Using GPAW with HSE06@PBE, the ionisation energy, electron affinity and band gap were calculated for 11 films that contain cadmium, and the table below presents them side by side. Before these calculations, the crystal structures had been relaxed with a different method, namely PBEsol.

```
crystal           crystal structure    film  ionisation energy (eV)  electron affinity (eV)  band gap (eV)
CdSO4(100)                   Pmn2_1   6.5 Å                   8.948                    4.08            4.9
Cd2HgF6(100)                   Immm   7.7 Å                   8.948                    4.82            4.1
CdS(11-20)                 wurtzite   4.1 Å                   6.812                    3.52            3.3
CdHgS2(100)                  Pmn2_1   4.2 Å                   6.516                    3.73            2.8
ZnCdSeS(11-20)                 P3m1   8.0 Å                   6.489                    3.70            2.8
Mg3Cd2O5(010)                  Immm   8.9 Å                   6.247                    3.14            3.1
CdSe(10-10)                wurtzite  18.6 Å                   6.204                    4.46            1.7
MgCd3S4(010)                 P2_1/m   7.6 Å                   5.815                    4.36            1.5
CdPbSe2(11-20)                 R-3m   6.2 Å                   4.970                    4.17            0.8
SrZnCdAs2(11-20)               P3m1   6.5 Å                   4.267                    3.27            1.0
Li2CdSiO4(100)                 C2/m  19.2 Å                   3.946                    0.81            3.1
```

The two ends of the table in band gap are CdSO4(100), with 4.9 eV, and CdPbSe2(11-20), with 0.8 eV, the former having the largest band gap and the latter the smallest band gap. On the whole, the ionisation energy and the band gap rise together: where the ionisation energy is higher, the band gap is mostly larger too, with some exceptions. Compare CdSe(10-10) with Li2CdSiO4(100): CdSe(10-10) has the higher ionisation energy, 6.204 eV against 3.946 eV, while its band gap of 1.7 eV is smaller than the 3.1 eV of Li2CdSiO4(100). Averaged over the 3 crystals that contain oxygen, the band gap comes to 3.7 eV. The remaining crystals give a mean of 2.2 eV.